**A survey of mean nearest-neighbour distance, lattice parameter b and lattice parameter c in crystals of space group Pbcn that contain oxygen**

Using UPET with PET-MAD-S 1.6+D3(BJ), the mean nearest-neighbour distance, lattice parameter b and lattice parameter c were calculated for 8 crystals of space group Pbcn that contain oxygen, and the results are gathered in the table.

| crystal | mean nearest-neighbour distance (Å) | b (Å) | c (Å) |
|---|---|---|---|
| GeO2 | 1.863 | 5.32 | 4.757 |
| TiO2 | 1.864 | 5.48 | 4.877 |
| Al2O3 | 1.855 | 4.79 | 4.924 |
| Ga2O3 | 1.932 | 4.98 | 5.092 |
| CaNb2O6 | 1.909 | 5.72 | 5.207 |
| Sc2O3 | 2.058 | 5.31 | 5.461 |
| Y2O3 | 2.228 | 5.76 | 5.864 |
| La2O3 | 2.378 | 6.17 | 6.203 |

The lattice parameter c spans from 4.757 Å for GeO2 up to 6.203 Å for La2O3. Looking down the table, the crystals with a larger mean nearest-neighbour distance mostly show a larger lattice parameter c as well. Not every crystal follows this pattern. Compare GeO2 and Al2O3, whose mean nearest-neighbour distance values are 1.863 Å and 1.855 Å, respectively. Although the mean nearest-neighbour distance of GeO2 is larger, its lattice parameter c (4.757 Å) is smaller than that of Al2O3 (4.924 Å). The series Sc2O3 5.461 Å, Y2O3 5.864 Å, La2O3 6.203 Å shows the lattice parameter c growing steadily as one element moves down its group.